**Density of states near the Fermi level, mean nearest-neighbour distance and formation energy of crystals that contain silicon**

For 19 crystals that contain silicon, the table gives the density of states near the Fermi level, mean nearest-neighbour distance and formation energy as calculated with r2SCAN+SOC in the unnamed code.

| crystal | structure | DOS within 0.2 eV of the Fermi level (states/eV per atom) | mean nearest-neighbour distance (Å) | formation energy (eV/atom) |
|---|---|---|---|---|
| NbW2Si6 | Fmmm | 0.257 | 2.62 | −0.338 |
| PdPtSi2 | Pmc2_1 | 0.234 | 2.42 | −0.589 |
| Si3Ge2C | P3m1 | 0.085 | 2.15 | 0.318 |
| HfMoSi | Fmmm | 0.656 | 2.61 | −0.513 |
| ZrMoSi | Fmmm | 0.669 | 2.62 | −0.533 |
| Pt4SiGe | P4/mmm | 0.270 | 2.48 | −0.555 |
| ZrHfTa2Si2 | Fmm2 | 0.535 | 2.66 | −0.707 |
| HfTaSi | Fmmm | 0.545 | 2.65 | −0.703 |
| ZrTiSi2Ge2 | F222 | 0.340 | 2.64 | −0.448 |
| NbMoSi4 | P4/mmm | 0.228 | 2.63 | −0.442 |
| ThSi2 | I4_1/amd | 0.649 | 2.64 | −0.615 |
| TiMoSi | Fmmm | 0.784 | 2.54 | −0.576 |
| TiMo2Si6 | C222 | 0.333 | 2.51 | −0.471 |
| Zr3WSi2 | Fmm2 | 0.570 | 2.68 | −0.623 |
| TaMo2SiC4 | P3m1 | 0.248 | 1.99 | 0.138 |
| TiNb2SiC4 | P3m1 | 0.448 | 2.00 | −0.138 |
| Si2Ge3C | P3m1 | 0.097 | 2.20 | 0.400 |
| Si2SnPb5 | P3m1 | 0.200 | 2.72 | 0.269 |
| ZrTa2MoSi2 | Fmm2 | 0.567 | 2.61 | −0.560 |

TiMoSi tops the table in density of states near the Fermi level with 0.784 states/eV per atom, while Si3Ge2C is at the bottom with 0.085 states/eV per atom. In most cases, a crystal with a higher density of states near the Fermi level has a lower formation energy. ZrMoSi goes against this: its density of states near the Fermi level is higher than that of ZrHfTa2Si2 (0.669 states/eV per atom against 0.535 states/eV per atom), yet its formation energy is higher (−0.533 eV/atom against −0.707 eV/atom). Likewise, TiNb2SiC4 has a higher density of states near the Fermi level than PdPtSi2 (0.448 states/eV per atom against 0.234 states/eV per atom), yet its formation energy is higher, at −0.138 eV/atom against −0.589 eV/atom. Mean density of states near the Fermi level: 0.198 states/eV per atom for the 4 crystals that contain germanium, 0.462 states/eV per atom for the others.